### Elemental crystals: elastic constant C12, volume per atom, elastic constant C11 and elastic constant C44

Below are the elastic constant C12, volume per atom, elastic constant C11 and elastic constant C44 of 13 elemental crystals. Each value was computed with SevenNet-0 in SevenNet.

\begin{tabular}{lrrrrr}
\hline
crystal & structure & C12 (GPa) & volume per atom (Å³) & C11 (GPa) & C44 (GPa) \\
\hline
Ir & fcc & 289.0 & 14.581 & 372.4 & 86.84 \\
Pt & fcc & 236.8 & 15.751 & 279.9 & 78.79 \\
Ni & fcc & 191.7 & 10.761 & 292.4 & 116.90 \\
Fe & hcp & 163.6 & 10.254 & 251.0 & 93.35 \\
Au & I4/mmm & 124.9 & 18.385 & 109.9 & 18.60 \\
Fe & bcc & 83.2 & 11.522 & 120.9 & 110.10 \\
Si & diamond & 69.8 & 20.382 & 154.7 & 57.89 \\
Al & fcc & 67.5 & 16.458 & 107.2 & 23.96 \\
Al & P6\_3/mmc & 64.9 & 16.456 & 113.0 & 21.96 \\
Co & hcp & 62.4 & 10.780 & 162.0 & 68.47 \\
Sn & diamond & 30.1 & 36.642 & 50.0 & 13.43 \\
Sn & Pm-3m & 7.6 & 29.521 & 99.4 & 8.06 \\
As & Pm-3m & -5.0 & 20.324 & 243.1 & 22.29 \\
\hline
\end{tabular}

Crystals with a higher elastic constant C11 tend to have a higher elastic constant C44. The tendency does not hold for Pt and Fe (bcc). The elastic constant C11 of Pt, 279.9 GPa, is higher than that of Fe (bcc), 120.9 GPa, but its elastic constant C44, 78.79 GPa, is lower than the 110.10 GPa of Fe (bcc). The elastic constant C11 ranges from 50.0 GPa for Sn (diamond) to 372.4 GPa for Ir.